The table lists change in volume per atom and distance to the site's neighbours for 7 point defects in crystals that contain aluminium, calculated with MACE-MPA-0 in MACE 0.3.16.

| crystal | crystal structure | defect | change in volume (%) | mean distance to neighbours (Å) |
|---|---|---|---|---|
| Al5Co2 | P6_3/mmc | Zn-doped, cell of 28 atoms | 0.028 | 2.801 |
| AlGa3Sb4 | R3m | Zn-doped, cell of 32 atoms | -0.057 | 2.657 |
| Ga3AlN4 | P3m1 | P-doped, cell of 32 atoms | 4.157 | 2.205 |
| Al3Cu2 | P-3m1 | Ga-doped, cell of 30 atoms | 0.175 | 2.513 |
| Al | I4/mmm | 1.56% Ru | -0.987 | 2.785 |
| Al2BAsP2 | I-4m2 | Zn-doped, cell of 30 atoms | 3.752 | 2.477 |
| VAl3 | I4/mmm | 20% Ta | 1.660 | 2.776 |

Of all entries, Zn-doped Al5Co2 reaches the largest distance to the site's neighbours (2.801 Å), while P-doped Ga3AlN4 has the smallest (2.205 Å). A larger change in volume per atom tends to go with a smaller distance to the site's neighbours in this set. Zn-doped Al5Co2 and Zn-doped AlGa3Sb4 go against this: Zn-doped Al5Co2 has the larger change in volume per atom (0.028 % against -0.057 %), yet its distance to the site's neighbours is larger, 2.801 Å against 2.657 Å.